Computed values of ionisation energy and electron affinity for films that contain selenium

The table lists the ionisation energy and electron affinity of 8 films that contain selenium, calculated with HSE06 in the unnamed code. The geometries come from an earlier relaxation with r2SCAN.

```
crystal            crystal structure    film  ionisation energy (eV)  electron affinity (eV)
RuPSe(010)                    P2_1/c  11.8 Å                   5.012                    4.57
FeAsSe(010)                   P2_1/c  11.6 Å                   4.841                    4.40
HfGeSe(100)                   P4/nmm  11.1 Å                   4.421                    4.28
In2CuAsSe2(100)                I-4m2   4.2 Å                   5.393                    3.97
BiAsSe(110)                     Pnma   8.7 Å                   5.011                    3.66
CdSn4Se5(100)                   I4/m  18.6 Å                   4.529                    3.54
Zn3Hg2SeS4(11-20)                R3m   4.0 Å                   6.388                    3.52
SnPbSe2(11-20)                  R-3m   8.7 Å                   4.856                    3.42
```

No crystal here exceeds Zn3Hg2SeS4(11-20) in ionisation energy, and none falls below HfGeSe(100). Between ionisation energy and electron affinity, the values in the table reveal no clear connection. FeAsSe(010) and SnPbSe2(11-20) have nearly the same ionisation energy, 4.841 eV and 4.856 eV, but clearly different electron affinity: 4.40 eV against 3.42 eV.